**Effective hole mass, effective electron mass and band gap of crystals that contain hafnium**

Table of effective hole mass, effective electron mass and band gap for 8 crystals that contain hafnium. The calculations were done in SIESTA 5.4.2 with vdW-DF-cx. All geometries had been relaxed with PBE before this step.

\begin{tabular}{lrrrr}
\hline
crystal & structure & hole mass (mₑ) & electron mass (mₑ) & band gap (eV) \\
\hline
Hf3TiS8 & P-4m2 & 0.28 & 0.2 & 0.330 \\
HfCd2PbO6 & I4/m & 3.13 & 0.2 & 0.584 \\
Zr3HfS8 & P-4m2 & 0.37 & 0.2 & 0.780 \\
HfGe3O8 & Immm & 1.56 & 0.2 & 1.134 \\
HfTiCd2O6 & I4/m & 2.47 & 0.3 & 1.410 \\
ZrHfPb2O6 & Pmm2 & 0.61 & 0.3 & 2.615 \\
Sr2CaHf2O7 & I4mm & 1.37 & 0.5 & 3.515 \\
HfO2 & P2\_1/c & 2.29 & 1.4 & 3.913 \\
\hline
\end{tabular}

The band gap runs from 0.330 eV for Hf3TiS8 up to 3.913 eV for HfO2. Roughly speaking, effective electron mass follows band gap: a larger band gap mostly goes with a larger effective electron mass.